Calculated band gaps for 8 crystals of three elements (HSE06@PBE, GPAW 26.7.0). These calculations use geometries relaxed earlier with rev-vdW-DF2. The column of mean atomic mass was worked out from the formulae, not calculated.

\begin{tabular}{lrrr}
\hline
crystal & structure & band gap (eV) & mean atomic mass (u) \\
\hline
Sn2OF2 & C2/m & 3.2 & 58 \\
InBN2 & Pmmn & 1.7 & 38 \\
Sn6SeS5 & Amm2 & 0.5 & 79 \\
Sn2PbO3 & P2\_1/m & 1.2 & 82 \\
CdPb5S6 & Cmm2 & 0.6 & 112 \\
CdBi4Te7 & P-3m1 & 0.6 & 153 \\
Al3Ga5N8 & Pmm2 & 2.6 & 34 \\
Ge7SnSe8 & Cm & 1.1 & 79 \\
\hline
\end{tabular}

Most crystals with a larger band gap have a lower mean atomic mass, but the trend is not strict. Sn2PbO3 goes against this: its band gap is larger than that of Sn6SeS5 (1.2 eV against 0.5 eV), yet its mean atomic mass of 82 u is higher than the 79 u of Sn6SeS5. Sn2OF2 has the largest band gap, at 3.2 eV. Sn6SeS5 has the smallest, at 0.5 eV.